The table lists the calculated transverse speed of sound, formation energy and volume per atom of 12 crystals of three elements, obtained with PET-OMat-S in UPET 0.3.1.

```
crystal,transverse speed of sound (km/s),formation energy (eV/atom),volume per atom (Å³)
Sc2ZrN3 (P-3m1),5.43,-1.96,11.72
HfNb3N4 (C2/m),4.08,-1.25,11.11
Ta3Nb5N8 (P3m1),4.52,-1.17,11.05
HfMoN2 (P3m1),3.61,-0.89,11.08
HfTiC2 (C2/m),4.16,-0.89,11.43
SrGaSi (Pmma),2.82,-0.43,24.12
NiRu3Si8 (Cmmm),2.91,-0.32,14.84
TiWSi4 (Amm2),3.23,-0.25,14.17
TiAl3Cu (P3m1),3.47,-0.14,16.65
CoNi2Pd (Pmm2),2.67,0.07,12.10
NiIrRu2 (P-6m2),3.02,0.08,13.38
Co2NiRu (Cm),3.22,0.13,11.62
```

The transverse speed of sound broadly runs against the formation energy: crystals whose formation energy is higher mostly have a lower transverse speed of sound. TiAl3Cu departs from this: its formation energy is higher than that of SrGaSi (-0.14 eV/atom against -0.43 eV/atom), yet its transverse speed of sound is higher (3.47 km/s against 2.82 km/s). For the 4 crystals that contain nitrogen, the mean transverse speed of sound is 4.41 km/s, against 3.19 km/s for the others. Of the crystals listed, Sc2ZrN3 has the highest transverse speed of sound (5.43 km/s) and CoNi2Pd the lowest transverse speed of sound (2.67 km/s).